## Crystals with the wurtzite structure: minimum optical phonon frequency, lattice parameter c and band gap

None of the values below were measured. The minimum optical phonon frequency, lattice parameter c and band gap of these 12 crystals with the wurtzite structure were calculated with WC in SIESTA.

```
crystal  min. optical phonon at Γ (cm⁻¹)  c (Å)  band gap (eV)
AlN                                235.5  5.001          4.211
GaN                                137.1  5.212          1.872
ZnO                                 54.2  5.217          0.904
AlP                                 98.3  6.375          1.847
ZnSe                                44.3  6.584          1.380
AlAs                                67.8  6.621          1.737
CdS                                 42.0  6.682          1.278
MgSe                                60.7  6.824          2.554
HgSe                                19.4  7.054          0.000
GaSb                                37.2  7.138          0.000
AlSb                                45.2  7.185          1.019
InSb                                28.3  7.603          0.000
```

Looking at minimum optical phonon frequency alone, AlN leads with 235.5 cm⁻¹, and HgSe trails with 19.4 cm⁻¹. By and large, the higher the minimum optical phonon frequency, the larger the band gap.

The tendency has exceptions, among them ZnO and ZnSe. Although the minimum optical phonon frequency of ZnO is higher, at 54.2 cm⁻¹ against 44.3 cm⁻¹, its band gap is smaller: 0.904 eV against 1.380 eV. Along AlN 235.5 cm⁻¹, AlP 98.3 cm⁻¹, AlAs 67.8 cm⁻¹, AlSb 45.2 cm⁻¹, with a single element moving down its group, the minimum optical phonon frequency goes down without a break. Among the 4 crystals that contain aluminium, the mean minimum optical phonon frequency is 111.7 cm⁻¹. For all the others it is 52.9 cm⁻¹.